### Crystals that contain indium compared by band gap and Young's modulus

None of the values in this table are measured. The band gap and Young's modulus of these 11 crystals that contain indium come from PBE+D3(BJ) calculations carried out in the unnamed code. The mean atomic mass follows from the formula of each crystal and was not calculated.

| crystal | structure | band gap (eV) | Young's modulus (GPa) | mean atomic mass (u) |
|---|---|---|---|---|
| AlGa2In3Se6 | Cm | 0.95 | 46 | 82.1 |
| Ga3InSe2S2 | P3m1 | 0.94 | 46 | 68.3 |
| GaInSe2 | C2/m | 0.68 | 47 | 85.6 |
| In2O3 | Fdd2 | 0.57 | 147 | 55.5 |
| InSe | C2/m | 0.55 | 46 | 96.9 |
| GaIn3Se2S2 | Pm | 0.54 | 41 | 79.5 |
| Al2GaIn9Te3Se9 | P31m | 0.52 | 35 | 93.8 |
| Ga2In2TeSe3 | Cm | 0.33 | 40 | 91.7 |
| In4Te2SeS | Pm | 0.32 | 33 | 103.2 |
| GaIn3Se4 | Pm | 0.31 | 40 | 91.3 |
| In4TeSe2S | Cm | 0.25 | 35 | 97.1 |

The highest Young's modulus in the table belongs to In2O3, at 147 GPa, and the lowest to In4Te2SeS, at 33 GPa. You will see that Young's modulus and band gap tend to rise together: where the Young's modulus is higher, the band gap is mostly larger as well. In2O3 and AlGa2In3Se6 run against this: In2O3 has the higher Young's modulus (147 GPa against 46 GPa), yet its band gap is smaller (0.57 eV against 0.95 eV).

Band gaps calculated with PBE+D3(BJ) are usually smaller than measured ones.